In the table, 16 crystals of space group P3m1 are given with their maximum zone-centre phonon frequency without LO shift, shear modulus and elastic constant C11, which were obtained from SevenNet-l3i5 calculations in SevenNet.

```
crystal      max. phonon at Γ, no LO shift (cm⁻¹)  shear modulus (GPa)  C11 (GPa)
ZrWC                                       471.59                   73     282.32
NbWC                                       523.28                   72     286.02
ZrTi2Nb3N6                                 586.70                   97     391.49
CaZnCdO3                                   513.30                   22     121.64
Al3Ga3SbAs5                                354.30                   28      98.64
Al2BSb2As                                  380.43                   16      64.99
VWCN                                       748.21                  163     553.20
MgZnCdSe3                                  277.27                   17      73.40
K2Pb2CS                                    373.14                   10      36.19
MnCoMo2Ge2                                 237.00                   36     246.20
NbVCN                                      810.08                  102     454.00
GaInAsN                                    399.39                   24     104.56
Zn2CdHg3Te6                                154.08                   13      51.70
Ta2GeC                                     704.03                   25     162.73
ZnHgSe2                                    186.38                   16      65.83
CoNiRuGe6                                  255.98                    9     130.38
```

The elastic constant C11 of VWCN, 553.20 GPa, is the highest value in the table. At the other end, 36.19 GPa is obtained for K2Pb2CS. In general, the elastic constant C11 is higher where the shear modulus is higher.

This does not hold for every pair. MgZnCdSe3 has a higher shear modulus than CoNiRuGe6 (17 GPa against 9 GPa), but a lower elastic constant C11 (73.40 GPa against 130.38 GPa). The mean elastic constant C11 is 375.81 GPa for the 4 crystals that contain nitrogen and 135.00 GPa for all others.

Not all of these crystals are necessarily possible to make. Calculations of this kind cannot show this, and some of the crystals exist only on paper.